### The lattice parameter b and effective electron mass of crystals of space group I2_12_12_1

This table collects calculated lattice parameter b and effective electron mass for 11 crystals of space group I2_12_12_1. The calculations were carried out in VASP 6.6.1 with HSE06.

```
crystal   b (Å)  electron mass (mₑ)
ZnSnAsP   5.780                0.07
ZnSiSbP   5.781                0.21
AlAuSeS   5.785                0.17
ZnSiSbAs  5.883                0.11
AlAgSeS   5.952                0.20
MgSnAsP   6.018                0.12
ZnSiBiSb  6.195                0.02
MgGeSbAs  6.246                0.09
MgSnSbP   6.278                0.12
MgSnBiP   6.373                0.06
MgZnC2N4  8.935                0.77
```

The lattice parameter b and the effective electron mass do not appear to be related in any obvious way here.